### Computed mean nearest-neighbour distance and band gap of crystals of space group Cm

Using GPAW and LDA, the mean nearest-neighbour distance and band gap were calculated for 10 crystals of space group Cm. The results are tabulated below. The mean atomic mass column follows from the formula of each crystal and is included for reference.

| crystal | mean nearest-neighbour distance (Å) | band gap (eV) | mean atomic mass (u) |
|---|---|---|---|
| Al6AsP5 | 2.36 | 1.374 | 32.6 |
| SiGe | 2.37 | 0.191 | 50.4 |
| B4As3P | 2.00 | 0.967 | 37.4 |
| Zn3CdSe4 | 2.43 | 0.945 | 78.1 |
| Zn3CdS4 | 2.31 | 1.712 | 54.6 |
| Cd2TeSe | 2.65 | 0.373 | 107.8 |
| Al4GaAs5 | 2.44 | 1.243 | 55.2 |
| Zn3CdO4 | 1.96 | 0.309 | 46.6 |
| Al3Ga4As7 | 2.44 | 1.059 | 63.2 |
| TaSiGe | 2.67 | 0.000 | 93.9 |

Taken as a whole, the entries with a higher mean atomic mass also show a larger mean nearest-neighbour distance in most cases. The trend does not hold for Zn3CdO4 and Al6AsP5. Although the mean atomic mass of Zn3CdO4 is higher (46.6 u compared with 32.6 u), its mean nearest-neighbour distance of 1.96 Å is smaller than the 2.36 Å of Al6AsP5. Of all entries, TaSiGe shows the largest mean nearest-neighbour distance (2.67 Å). At the other end stands Zn3CdO4, with 1.96 Å.